Here I collect 9 crystals that contain oxygen and give their band gap and effective hole mass, each calculated with PBEsol using CP2K 2026.2. Before these calculations, I relaxed the crystal structures with r2SCAN+rVV10. Measured band gaps are usually larger than those calculated with PBEsol.

| crystal | structure | band gap (eV) | hole mass (mₑ) |
|---|---|---|---|
| Hg2WO4 | C2/c | 1.57 | 0.564 |
| Hg2MoO4 | C2/c | 1.50 | 0.523 |
| WMoO6 | Pm | 1.39 | 1.692 |
| TaPb2BiO6 | Pmm2 | 1.16 | 1.271 |
| PdAs6H12O4 | C2/m | 1.04 | 1.634 |
| CrHg2O4 | C2/c | 0.71 | 0.574 |
| WMo3O8 | Pmm2 | 0.52 | 0.471 |
| Lu2Ge2O5 | P-3m1 | 0.47 | 1.570 |
| W3MoO8 | P-6m2 | 0.33 | 0.489 |

- Knowing the effective hole mass of a crystal in this table tells me little about its band gap.
- Of all the crystals here, WMoO6 has the largest effective hole mass (1.692 mₑ), while WMo3O8 has the smallest (0.471 mₑ).
- The effective hole mass of Hg2WO4 (0.564 mₑ) is close to that of CrHg2O4 (0.574 mₑ). Their band gaps, however, differ clearly, at 1.57 eV and 0.71 eV.